This table gives calculated Young's modulus and band gap for 9 crystals of two elements. All values come from PBEsol+D3(BJ) calculations that we run in SIESTA.

```
crystal    structure  Young's modulus (GPa)  band gap (eV)
SrF2        fluorite                  100.3           7.09
GeO2          rutile                  178.1           1.08
GaAs            Pa-3                  112.8           0.00
HgS      zinc blende                   36.2           0.00
HgF2        fluorite                   53.3           1.15
SiC      zinc blende                  442.3           1.22
MgO      zinc blende                  111.7           3.46
MgS        rock salt                  147.8           2.73
MgSe     zinc blende                   40.5           2.77
```

In this table, the Young's modulus and the band gap show no clear relation. GaAs and MgO have nearly the same Young's modulus (112.8 GPa and 111.7 GPa), but their band gaps differ clearly (0.00 eV and 3.46 eV).